For 6 crystals of space group Cmcm that contain oxygen I calculated the density and volume per atom with CHGNet 0.3.0, using the chgnet package. The results are in the table. The mean atomic mass in the table is not a calculated result. It follows from the formula.

| crystal | mean atomic mass (u) | density (g/cm³) | volume per atom (Å³) |
|---|---|---|---|
| TaAsO4 | 53.31 | 6.33 | 14.0 |
| SrCuO2 | 45.79 | 5.19 | 14.6 |
| NbAsO4 | 38.64 | 4.73 | 13.6 |
| CdSeO4 | 42.56 | 4.66 | 15.2 |
| VAsO4 | 31.64 | 4.26 | 12.3 |
| TiFe2O5 | 29.94 | 4.20 | 11.8 |

- Of all entries, CdSeO4 comes out with the largest volume per atom (15.2 Å³). The smallest volume per atom is that of TiFe2O5, at 11.8 Å³.
- As a rule in this table, a larger volume per atom goes together with a higher mean atomic mass.
- An exception is CdSeO4: its volume per atom is larger than that of TaAsO4 (15.2 Å³ against 14.0 Å³), yet its mean atomic mass is lower (42.56 u against 53.31 u).